For 18 crystals of space group Cm, the table gives the minimum direct gaps. The calculations used r2SCAN+D3(BJ) as implemented in VASP 6.6.1. The crystal structures had been relaxed beforehand with PBE+D3(BJ). The mean atomic mass needs no calculation. It follows from the formula.

| crystal | mean atomic mass (u) | minimum direct gap (eV) |
|---|---|---|
| BeSnS2 | 48.0 | 2.55 |
| AlInS3 | 47.6 | 2.24 |
| GaInSeS | 73.9 | 1.79 |
| AlGaIn4Se3S3 | 74.1 | 1.77 |
| ZnSnO2 | 54.0 | 1.66 |
| CdSnO2 | 65.8 | 1.29 |
| Sn5Se7S3 | 82.8 | 1.07 |
| In4Se3S | 91.0 | 0.80 |
| Bi4Te3S3 | 131.5 | 0.64 |
| SiGe5P6 | 48.1 | 0.63 |
| Bi2Sb2Te3S3 | 114.0 | 0.62 |
| BiSbI | 152.5 | 0.59 |
| Ge2AsP | 62.8 | 0.56 |
| In4Te2SeS | 103.2 | 0.50 |
| Bi5SbTe9 | 154.3 | 0.41 |
| Sb6Te6Se2S | 112.4 | 0.39 |
| Sb2As2Te3Se3 | 101.3 | 0.27 |
| Sb4Te3S3 | 96.6 | 0.21 |

At 2.55 eV, the minimum direct gap of BeSnS2 is the largest in the set. The minimum direct gap of Sb4Te3S3 is the smallest, at 0.21 eV. The minimum direct gap tends to fall as the mean atomic mass rises. An exception is BiSbI. Its mean atomic mass is higher than that of Sb4Te3S3 (152.5 u against 96.6 u), but its minimum direct gap is larger: 0.59 eV against 0.21 eV. AlGaIn4Se3S3 and SiGe5P6 likewise depart from the trend. Of the two, AlGaIn4Se3S3 has the higher mean atomic mass (74.1 u and 48.1 u). The minimum direct gap of AlGaIn4Se3S3 (1.77 eV) is nonetheless larger than that of SiGe5P6 (0.63 eV). For the 7 crystals that contain tellurium, the mean minimum direct gap is 0.43 eV, against 1.36 eV for the rest.